# Table of maximum shift of a host atom and defect formation energy for point defects in crystals that contain titanium

This section collects maximum shift of a host atom and defect formation energy for 8 point defects in crystals that contain titanium. All values are my own r2SCAN results from VASP.

| crystal | crystal structure | defect | max. shift of a host atom (Å) | defect formation energy (eV) |
|---|---|---|---|---|
| HfTiO4 | P2_1/m | Hf vacancy, cell of 23 atoms | 0.61 | 16.9 |
| Ti3NbC2 | Imm2 | Nb vacancy, cell of 23 atoms | 0.10 | 4.3 |
| Ti4MoN5 | C2/m | N vacancy (next to 2 Mo and 4 Ti), cell of 29 atoms | 0.18 | 2.0 |
| TiSi | Pnma | Ti-on-Si antisite, cell of 32 atoms | 0.21 | 1.3 |
| BaCaTi2O6 | Amm2 | O vacancy (3-fold site), cell of 29 atoms | 0.26 | 5.4 |
| TiAlRu2 | Heusler | Al-on-Ru antisite, cell of 32 atoms | 0.09 | -0.2 |
| ZrTiNO | R3m | Ti-on-Zr antisite, cell of 28 atoms | 0.09 | 0.0 |
| TiZn | CsCl type | Ti-on-Zn antisite, cell of 32 atoms | 0.06 | 1.2 |

Where the defect formation energy is higher, the maximum shift of a host atom tends to be larger too. The Nb vacancy in Ti3NbC2 and the Ti-on-Si antisite in TiSi go against this: the Nb vacancy in Ti3NbC2 has the higher defect formation energy of the two (4.3 eV against 1.3 eV), yet its maximum shift of a host atom is smaller (0.10 Å against 0.21 Å). The defect formation energy is highest for the Hf vacancy in HfTiO4 and lowest for the Al-on-Ru antisite in TiAlRu2. The energies below are for neutral defects, taking the pure elements as the source and sink of the exchanged atoms.